# Ionisation energy and band gap for films that contain silicon

Below are ionisation energy and band gap of 8 films that contain silicon. All values were calculated with AM05 in Quantum ESPRESSO. The crystal structures were relaxed beforehand with PBEsol.

| crystal | crystal structure | film | ionisation energy (eV) | band gap (eV) |
|---|---|---|---|---|
| SiO2(100) | P4_12_12 | 10.1 Å | 7.0 | 2.340 |
| ZnSiN2(11-20) | R3m | 9.2 Å | 5.4 | 1.198 |
| Si3Ge(11-20) | R3m | 7.8 Å, H-capped | 4.6 | 1.131 |
| TiSiO4(001) | P2_1 | 4.8 Å | 6.2 | 1.061 |
| SiGe(110) | zinc blende | 9.8 Å, H-capped | 4.4 | 0.989 |
| Mg2Si(111) | – | 15 Å, Mg at the surface | 3.2 | 0.374 |
| CsSi(001) | Cmcm | 7.8 Å | 2.2 | 0.318 |
| Mg3BeSi2(111) | – | 15 Å, Be at the surface | 4.7 | 0.209 |

A larger band gap is mostly found in crystals whose ionisation energy is higher. Mg3BeSi2(111) does not fit this trend. Its ionisation energy is higher than that of SiGe(110) (4.7 eV against 4.4 eV), yet its band gap is smaller (0.209 eV against 0.989 eV).